Listed here are 11 point defects in crystals that contain tin with their distance to the site's neighbours and density of states near the Fermi level, each obtained from an SCAN calculation in VASP.

| crystal | crystal structure | defect | mean distance to neighbours (Å) | DOS within 0.4 eV of the Fermi level (states/eV per atom) |
|---|---|---|---|---|
| Mg2Sn | antifluorite | Bi-doped, cell of 24 atoms | 3.026 | 0.135 |
| AuSn | NiAs type | 25% Al | 2.748 | 0.284 |
| GeSn | zinc blende | 25% Al | 2.511 | 0.286 |
| CuSn | NiAs type | 25% Au | 2.760 | 0.309 |
| Ag2AuSn | P3m1 | 25% Cd | 3.159 | 0.313 |
| Sn4As3 | R-3m | 8.33% P | 2.806 | 0.319 |
| LiScSn | half-Heusler | Pb-doped, cell of 24 atoms | 2.975 | 0.328 |
| Cu5AuSn6 | P-3m1 | 16.7% Sb | 2.755 | 0.335 |
| CuAuSnBi | P3m1 | Sb-doped, cell of 36 atoms | 2.829 | 0.352 |
| LiPt2Sn | P6_3/mmc | In-doped, cell of 32 atoms | 3.070 | 0.396 |
| Sn | diamond | 12.5% Fe | 2.630 | 0.424 |

The largest distance to the site's neighbours in the table belongs to Ag2AuSn with 25% Cd, at 3.159 Å, and the smallest to GeSn with 25% Al, at 2.511 Å. In this table, distance to the site's neighbours and density of states near the Fermi level show no clear relation to each other.